**Table of volume per atom and Poisson's ratio for crystals of space group P-43m that contain phosphorus**

We calculated the volume per atom and Poisson's ratio of 15 crystals of space group P-43m that contain phosphorus with LDA in CP2K. The results are collected in the table below. Only the mean atomic mass does not come from the calculations. It is computed from the formula.

| crystal | volume per atom (Å³) | mean atomic mass (u) | Poisson's ratio |
|---|---|---|---|
| In4Sb3P | 31.35 | 106.9 | 0.296 |
| In4As3P | 26.93 | 89.4 | 0.299 |
| Ga4Sb3P | 25.59 | 84.4 | 0.248 |
| In4SbP3 | 26.97 | 84.2 | 0.301 |
| GaIn3P4 | 23.52 | 67.3 | 0.283 |
| Ga4As3P | 21.55 | 66.8 | 0.241 |
| Ga3InP4 | 20.95 | 56.0 | 0.258 |
| Ga4AsP3 | 20.31 | 55.8 | 0.241 |
| Ga4P3N | 17.31 | 48.2 | 0.258 |
| Al4As3P | 21.71 | 45.5 | 0.260 |
| Al4AsP3 | 20.56 | 34.5 | 0.264 |
| GaB3P4 | 13.26 | 28.3 | 0.177 |
| Al4P3N | 16.97 | 26.9 | 0.264 |
| Al4PN3 | 12.28 | 22.6 | 0.259 |
| B4P3N | 9.83 | 18.8 | 0.133 |

In4SbP3 has the highest Poisson's ratio, 0.301. B4P3N has the lowest, 0.133. Crystals with a larger volume per atom mostly have a higher Poisson's ratio as well. This is a tendency, not a strict rule.

The tendency does not hold for Ga4Sb3P and Al4P3N. For Ga4Sb3P, the volume per atom is 25.59 Å³ and the Poisson's ratio is 0.248. For Al4P3N, they are 16.97 Å³ and 0.264. So Ga4Sb3P has the larger volume per atom but the lower Poisson's ratio. The tendency also fails for Ga4As3P and Al4PN3. Ga4As3P has the larger volume per atom of the two (21.55 Å³ and 12.28 Å³), yet the Poisson's ratio of Ga4As3P, 0.241, is lower than the 0.259 of Al4PN3. Averaged over the 5 crystals that contain indium, the Poisson's ratio is 0.287. Averaged over the rest, it is 0.235. Consider the series Al4As3P 0.260, Ga4As3P 0.241, In4As3P 0.299. One element is replaced by the next one down the same group, but the Poisson's ratio does not change in one direction only.